**Calculated lattice parameter a, density and formation energy for crystals of space group Fm-3m that contain vanadium**

We calculated the lattice parameter a, density and formation energy of 6 crystals of space group Fm-3m that contain vanadium with MACE-MPA-0, using MACE 0.3.16. The results are shown in the table below.

```
crystal    a (Å)  density (g/cm³)  formation energy (eV/atom)
VCr3      5.7845              7.1                      -0.050
V3Cr      5.8968              6.6                      -0.037
ZrV3      6.2950              6.5                       0.214
Zr3V      6.9267              6.5                       0.171
TiVCo6N2  7.4539              7.7                      -0.106
Mg7V      8.8522              2.1                       0.170
```

In this table, a higher formation energy mostly comes with a lower density. We should read this as a tendency, since not every pair of crystals follows it. One exception is given by ZrV3 and Mg7V, with values of formation energy of 0.214 eV/atom and 0.170 eV/atom and values of density of 6.5 g/cm³ and 2.1 g/cm³. Here the crystal with the higher formation energy, ZrV3, has the higher density.